# Results on change in volume per atom and maximum gap near the Fermi level for point defects in crystals that contain oxygen

The following table gives calculated values for 11 point defects in crystals that contain oxygen. The change in volume per atom and maximum gap near the Fermi level were computed with PBEsol, and all runs were performed with the unnamed plane-wave code.

```
crystal    crystal structure                      defect  change in volume (%)  max. gap near the Fermi level (eV)
NbInO4                  P2/c  Ge-doped, cell of 24 atoms                  -2.4                               2.546
NbAlO4                  Pnc2  Co-doped, cell of 24 atoms                  -0.4                               1.093
MnH4Cl2O2               C2/m  Cr-doped, cell of 36 atoms                  -0.4                               0.812
La3SbO3                 C2/m                    16.7% Ge                  -0.2                               0.397
SiO2                P4_12_12                    12.5% Fe                   0.3                               2.172
WO3                   P6/mmm                    11.1% Ti                   0.4                               0.671
TiSiO4                    C2  Nb-doped, cell of 36 atoms                   0.5                               3.652
Li2CrO4                 Cmcm                       25% V                   0.7                               2.313
Mg2SiO4                P-3m1                    12.5% Na                   2.0                               4.542
BaZrO3      cubic perovskite                     4.17% P                   2.7                               1.373
SnO2                    Pbcn                     12.5% F                   6.1                               0.358
```

For these crystals, change in volume per atom and maximum gap near the Fermi level appear to vary independently of each other. The 3 crystals that contain silicon have a mean maximum gap near the Fermi level of 3.455 eV, compared with 1.195 eV for the others.